**Films that contain iodine: mean nearest-neighbour distance and surface energy**

The values of mean nearest-neighbour distance and surface energy shown here for 14 films that contain iodine were obtained from calculations with MACE-MPA-0, run in MACE.

```
crystal         crystal structure    film  mean nearest-neighbour distance (Å)  surface energy (J/m²)
LiPbIO(010)                  C2/m   6.1 Å                                2.154                  0.226
Y3C2I(11-20)                P-3m1   5.6 Å                                2.508                  1.241
Ca2IN(11-20)                 R-3m   7.5 Å                                2.529                  0.535
MgScSe2I(100)               I-4m2   8.5 Å                                2.659                  0.293
BiSI(010)                    Pnma   4.2 Å                                2.784                  0.121
BiSeI(010)                   Pnma   6.3 Å                                2.855                  0.298
K4I2O(100)                 I4/mmm  13.4 Å                                2.877                  0.185
CsIBr2(11-20)                R-3m   9.6 Å                                3.001                  0.076
BaSrPI(11-20)                 R3m   4.6 Å                                3.024                  0.445
Tl3ICl2(11-20)              P-6m2   9.2 Å                                3.067                  0.105
TlPbI3(110)                  Cmcm   8.7 Å                                3.151                  0.102
CsI3(001)                    Pnma  15.7 Å                                3.161                  0.073
KI(001)                 rock salt  14.4 Å                                3.572                  0.086
CsI(110)                rock salt  11.1 Å                                3.811                  0.177
```

In most pairs of crystals, the one with the higher surface energy has the smaller mean nearest-neighbour distance. A departure from this pattern is seen for CsI(110) and CsIBr2(11-20). Their surface energies are 0.177 J/m² and 0.076 J/m², so CsI(110) has the higher surface energy, but the mean nearest-neighbour distances are 3.811 Å and 3.001 Å, so the mean nearest-neighbour distance of CsI(110) is larger. Likewise, BaSrPI(11-20) has the higher surface energy when set against BiSI(010), at 0.445 J/m² versus 0.121 J/m², while its mean nearest-neighbour distance, at 3.024 Å, is larger than the 2.784 Å of BiSI(010). Of all the entries, Y3C2I(11-20) reaches the highest surface energy and CsI3(001) the lowest, with 1.241 J/m² and 0.073 J/m² respectively.